Calculations with PBEsol in Quantum ESPRESSO 7.5 were carried out for 10 films with (001) faces that contain oxygen, and the resulting work function, band gap and mean nearest-neighbour distance are collected in the table.

```
crystal        crystal structure                     film  work function (eV)  band gap (eV)  mean nearest-neighbour distance (Å)
IrO2(001)               I4_1/amd                    7.2 Å                5.02            0.0                                 1.97
GeO2(001)               I4_1/amd                   11.4 Å                6.66            0.0                                 1.89
Mn2CoO3(001)                Immm                   13.4 Å                3.81            0.0                                 2.08
CrO2(001)               P4_2/mnm                    7.2 Å                5.95            0.0                                 1.78
Ca2CuO3(001)                Immm                    6.0 Å                2.65            0.0                                 2.07
RuO2(001)                 rutile                    4.6 Å                4.45            0.0                                 1.86
NbO2(001)                   C2/m                    6.3 Å                2.54            0.0                                 1.94
LiTiO2(001)             I4_1/amd                    8.4 Å                2.42            0.0                                 2.00
BaSrCuO3(001)                  –  13 Å, Sr at the surface                2.33            0.0                                 2.15
Sr2CuO3(001)                Immm                   18.8 Å                2.14            0.0                                 2.12
```

- The smallest mean nearest-neighbour distance is obtained for CrO2(001) (1.78 Å) and the largest mean nearest-neighbour distance for BaSrCuO3(001) (2.15 Å).
- Mean nearest-neighbour distance and work function run roughly against each other: the crystals with a larger mean nearest-neighbour distance mostly have a smaller work function.
- Exceptions exist, such as Mn2CoO3(001) compared with NbO2(001). The mean nearest-neighbour distance of Mn2CoO3(001) (2.08 Å) is larger than that of NbO2(001) (1.94 Å), but its work function (3.81 eV) is larger than 2.54 eV.